**Volume per atom, Poisson's ratio and elastic constant C13 of crystals that contain niobium**

For 7 crystals that contain niobium, the table gives volume per atom, Poisson's ratio and elastic constant C13. The values come from LDA calculations that I run in VASP.

```
crystal,structure,volume per atom (Å³),Poisson's ratio,C13 (GPa)
HfNbN2,P-6m2,10.7,0.26,178
SrNbSeO2,P4/mmm,16.7,0.31,31
TaNbB2O8,I-4m2,8.7,0.27,197
KNbO3,R3m,12.8,0.34,112
NbN,I4_1md,10.5,0.21,165
NbMo2,I4/mmm,15.8,0.32,166
NbSiC2,P6_3mc,12.0,0.30,134
```

The volume per atom and the Poisson's ratio mostly go together. A larger volume per atom usually comes with a higher Poisson's ratio. Against this tendency, SrNbSeO2 has a larger volume per atom than KNbO3 (16.7 Å³ against 12.8 Å³) and yet a lower Poisson's ratio (0.31 against 0.34). The Poisson's ratio is highest for KNbO3, at 0.34, and lowest for NbN, at 0.21.